Ran 9 crystals that contain oxygen in VASP with PBEsol. The table lists the resulting mean nearest-neighbour distance, refractive index and formation energy.

```
crystal               mean nearest-neighbour distance (Å)  long-wavelength refractive index  formation energy (eV/atom)
ZrHfO4 (Pc)                                        2.0598                              2.30                       −3.63
CaSO4 (Cmcm)                                       1.6270                              1.66                       −2.34
SrCaTi2O6 (I-42m)                                  2.0592                              2.52                       −3.27
Na2AlH4ClO4 (P4/nmm)                               1.3889                              1.56                       −1.74
NaYO2 (P6_3/mmc)                                   2.1642                              1.91                       −2.70
LaLuAl2O6 (R32)                                    1.9713                              2.09                       −3.43
Li2CO3 (C2/m)                                      1.5453                              1.64                       −1.88
SrTi2SnO6 (P4mm)                                   2.0133                              2.61                       −2.81
CdTiO3 (R3c)                                       1.9420                              2.54                       −2.33
```

Where the mean nearest-neighbour distance is larger, the formation energy is mostly lower. NaYO2 is an exception with respect to LaLuAl2O6. Its mean nearest-neighbour distance is larger (2.1642 Å against 1.9713 Å), but its formation energy is higher (−2.70 eV/atom against −3.43 eV/atom). For mean nearest-neighbour distance, NaYO2 is at the top with 2.1642 Å and Na2AlH4ClO4 at the bottom with 1.3889 Å. Close in mean nearest-neighbour distance, not in formation energy. LaLuAl2O6: 1.9713 Å and −3.43 eV/atom. CdTiO3: 1.9420 Å and −2.33 eV/atom.